For 12 crystals of four elements, the static permittivity, Debye temperature and elastic constant C12 given below were calculated with PBEsol, using VASP.

| crystal | static relative permittivity | elastic Debye temperature (K) | C12 (GPa) |
|---|---|---|---|
| Cs2AgBiBr6 (Fm-3m) | 15.0 | 141.02 | 17 |
| KLiZnTe2 (I-4m2) | 12.6 | 175.06 | 7 |
| LiHgAs3O6 (R3) | 10.3 | 201.81 | 23 |
| Zn2BeCd3S6 (P3m1) | 9.6 | 279.53 | 52 |
| MgZn2SeS2 (I-4m2) | 8.6 | 312.39 | 33 |
| ZnCdC2N4 (R-3m) | 15.8 | 339.34 | 76 |
| NaSn2BiO6 (R3) | 18.7 | 419.22 | 108 |
| ZnAlPS (R3m) | 9.9 | 432.51 | 54 |
| Cd2SiGeO6 (R3) | 12.8 | 464.43 | 149 |
| Na2NbBiO6 (R3) | 66.1 | 481.11 | 70 |
| YTaSi2O8 (I-4) | 16.2 | 629.82 | 189 |
| Sr2MgSO6 (Fm-3m) | 14.3 | 672.02 | 99 |

The table shows a tendency for the Debye temperature to rise with the elastic constant C12. NaSn2BiO6 and Na2NbBiO6 are one exception. NaSn2BiO6 has the higher elastic constant C12 of the two, 108 GPa compared with 70 GPa, while its Debye temperature, 419.22 K, is lower than that of Na2NbBiO6, 481.11 K. The tendency is also not followed by ZnCdC2N4 relative to ZnAlPS: with a higher elastic constant C12 (76 GPa as opposed to 54 GPa), ZnCdC2N4 has a lower Debye temperature (339.34 K as opposed to 432.51 K). For the 6 crystals that contain oxygen, the Debye temperature averages 478.07 K. The remaining crystals average 279.97 K.